The following table gives effective hole mass, volume per atom and elastic constant C12 for 14 crystals that contain silver. These are calculated values, obtained with the unnamed plane-wave code at the r2SCAN level. Mean atomic masses are taken from the formulae rather than from the calculations.

| crystal | hole mass (mₑ) | volume per atom (Å³) | mean atomic mass (u) | C12 (GPa) |
|---|---|---|---|---|
| KNa2AgO2 (I4mm) | 2.1 | 18.163 | 37.49 | 14 |
| VAgO3 (Fd-3m) | 0.8 | 11.989 | 41.36 | 142 |
| ScAgO2 (R-3m) | 0.7 | 13.782 | 46.21 | 69 |
| ScAgS2 (P3m1) | 0.5 | 20.878 | 54.24 | 47 |
| AlGaAg2S4 (I-4) | 0.7 | 21.369 | 55.09 | 61 |
| AgGaS2 (P3m1) | 0.6 | 18.882 | 60.43 | 66 |
| TaAgO3 (Fd-3m) | 1.1 | 14.133 | 67.36 | 106 |
| LiInAg6O4 (R-3m) | 0.8 | 17.985 | 69.41 | 79 |
| Ag4SO (P-43m) | 0.5 | 21.568 | 79.92 | 64 |
| Ag3P (ReO3 type) | 0.7 | 27.189 | 88.65 | 11 |
| Ca2AlAgTe4 (I-42m) | 2.2 | 37.255 | 90.68 | 30 |
| Zn2AlAgTe4 (I-42m) | 0.3 | 29.635 | 97.00 | 39 |
| GaAg2BTe4 (I-4) | 0.2 | 27.454 | 100.83 | 41 |
| AgInTe2 (I-42d) | 0.1 | 34.092 | 119.47 | 36 |

VAgO3 shows the highest elastic constant C12 in the table, at 142 GPa, whilst Ag3P shows the lowest, at 11 GPa. Broadly, elastic constant C12 and volume per atom move in opposite directions: where the elastic constant C12 is higher, the volume per atom is usually smaller. Compare Ag4SO with KNa2AgO2: elastic constant C12 64 GPa against 14 GPa, volume per atom 21.568 Å³ against 18.163 Å³. Here the higher elastic constant C12 comes with a larger volume per atom, contrary to the tendency. Another exception concerns AgInTe2 and Ag3P. Although AgInTe2 has the higher elastic constant C12 of the two, 36 GPa as opposed to 11 GPa, its volume per atom of 34.092 Å³ is larger than the 27.189 Å³ found for Ag3P. Averaged over the 6 crystals that contain oxygen, the elastic constant C12 is 79 GPa. For the others the mean is 41 GPa. Whether each of these crystals can actually be prepared is not shown by such calculations, and some of them are purely hypothetical.